This table summarises the formation energy and volume per atom of 10 crystals that contain lanthanum. The values are not measured but were calculated with SevenNet-l3i5 in SevenNet. It should be kept in mind that the mean atomic mass is determined by the formula, not by the calculations.

| crystal | formation energy (eV/atom) | volume per atom (Å³) | mean atomic mass (u) |
|---|---|---|---|
| La5Ge3 (P6_3/mcm) | -0.72 | 30.8 | 114.05 |
| La2ScO2 (I4/mmm) | -2.09 | 27.8 | 70.95 |
| La3SnO (Pm-3m) | -1.55 | 26.0 | 110.29 |
| LaCeTa2SeS (P4mm) | -0.71 | 25.2 | 125.33 |
| La4S3N2 (Pnnm) | -1.97 | 24.1 | 75.54 |
| LaTaSe2O2 (R-3m) | -1.71 | 19.0 | 84.97 |
| LaSb3O9 (C222_1) | -1.54 | 18.4 | 49.86 |
| La2YAlO6 (Pm) | -3.28 | 17.2 | 48.97 |
| LaNi2P2 (I4/mmm) | -1.02 | 15.5 | 63.65 |
| LiLaRu2O6 (P4/mmm) | -1.60 | 12.3 | 44.40 |

The volume per atom is largest for La5Ge3, at 30.8 Å³, and smallest for LiLaRu2O6, at 12.3 Å³. A higher mean atomic mass is, for the most part, accompanied by a larger volume per atom. LaCeTa2SeS departs from this tendency. Its mean atomic mass is higher than that of La2ScO2 (125.33 u against 70.95 u), yet its volume per atom is smaller (25.2 Å³ against 27.8 Å³).